Table of point defects in crystals that contain zinc with defect formation energy, outward shift of the neighbours and maximum gap near the Fermi level

We tabulate the defect formation energy, outward shift of the neighbours and maximum gap near the Fermi level for 11 point defects in crystals that contain zinc. Every entry was calculated. The method is r2SCAN, and the program is VASP 6.6.1.

| crystal | crystal structure | defect | defect formation energy (eV) | mean outward shift of neighbours (Å) | max. gap near the Fermi level (eV) |
|---|---|---|---|---|---|
| MgZnO2 | P3m1 | Zn vacancy, cell of 35 atoms | 6.28 | 0.2 | 2.425 |
| ZnGa2O4 | spinel | Ga-on-Zn antisite, cell of 28 atoms | 1.37 | -0.1 | 2.814 |
| ZnCd3Se4 | P-43m | Cd-on-Zn antisite, cell of 32 atoms | 0.16 | 0.2 | 1.166 |
| Ba2ZnWO6 | Fm-3m | Zn-on-W antisite, cell of 40 atoms | 11.11 | 0.1 | 3.097 |
| RbZn4As3 | P4/mmm | As-on-Zn antisite, cell of 32 atoms | 2.19 | 0.1 | 0.334 |
| MgZn2O3 | I-4m2 | Mg vacancy, cell of 29 atoms | 8.81 | 0.2 | 1.949 |
| Mg3Zn5O8 | Pm | O vacancy (site 4 of 8), cell of 31 atoms | 4.25 | -0.2 | 2.042 |
| MgZn3O4 | Amm2 | Zn-on-Mg antisite, cell of 32 atoms | 2.52 | 0.0 | 1.554 |
| ZnCd3Te3Se | R3m | Cd-on-Zn antisite, cell of 32 atoms | -0.04 | 0.1 | 0.856 |
| Zn2TeS | R3m | S-on-Te antisite, cell of 28 atoms | -0.98 | -0.2 | 1.005 |
| MgZnSe2 | R-3m | Mg-on-Zn antisite, cell of 28 atoms | -1.92 | 0.0 | 1.052 |

Crystals with a larger maximum gap near the Fermi level mostly have a higher defect formation energy as well. This is a tendency, not a strict rule. An exception: the Ga-on-Zn antisite in ZnGa2O4 has a maximum gap near the Fermi level of 2.814 eV, above the 1.949 eV of the Mg vacancy in MgZn2O3. Its defect formation energy, 1.37 eV, is lower than the 8.81 eV of the Mg vacancy in MgZn2O3. Another exception follows from the Mg-on-Zn antisite in MgZnSe2 and the As-on-Zn antisite in RbZn4As3. For the Mg-on-Zn antisite in MgZnSe2, the maximum gap near the Fermi level is 1.052 eV. For the As-on-Zn antisite in RbZn4As3, it is 0.334 eV. So the Mg-on-Zn antisite in MgZnSe2 has the larger maximum gap near the Fermi level. The defect formation energy of the Mg-on-Zn antisite in MgZnSe2, however, is lower: -1.92 eV against 2.19 eV.

The defect energies use the pure elements as the source and sink of atoms. The defects are neutral.